The table lists the elastic constant C33 and lattice parameter a of 20 crystals of space group I-4m2 that contain arsenic, calculated with PET-MAD-S 1.6 in UPET.

```
crystal	C33 (GPa)	a (Å)
Ga5AsN4	214.51	3.3022
Al2GaAsN2	200.01	3.3690
AlB2As3	200.24	3.5572
Al2Ga2B3As7	167.41	3.7057
AlGa2As2N	141.38	3.7237
Al2BAs2P	158.73	3.7325
Al5As2P3	113.50	3.9293
AlGa2As2P	108.41	3.9596
Al2GaAs2P	106.65	3.9697
Ga5As4P	103.50	3.9798
Al3Ga2As4P	104.84	3.9882
AlGa4As5	101.14	4.0128
AlGa2As3	101.58	4.0146
Al2GaAs3	102.45	4.0184
Al5In2As7	96.72	4.0920
GaIn2As2P	88.79	4.1573
Al2GaSb2As	84.29	4.2378
Al3Sb2As	84.60	4.2472
GaIn2SbAs2	80.25	4.2870
AlIn2Sb2As	68.51	4.4238
```

The elastic constant C33 ranges from 68.51 GPa for AlIn2Sb2As to 214.51 GPa for Ga5AsN4. A higher elastic constant C33 is, for the most part, accompanied by a smaller lattice parameter a. Compare Al2GaAs3 and AlGa4As5: the first has the higher elastic constant C33, 102.45 GPa against 101.14 GPa, but its lattice parameter a is larger, 4.0184 Å against 4.0128 Å. The 3 crystals that contain nitrogen have a mean elastic constant C33 of 185.30 GPa, the others one of 110.09 GPa.

Some of these crystals exist only on paper, and calculations of this kind do not reveal which of them can be made.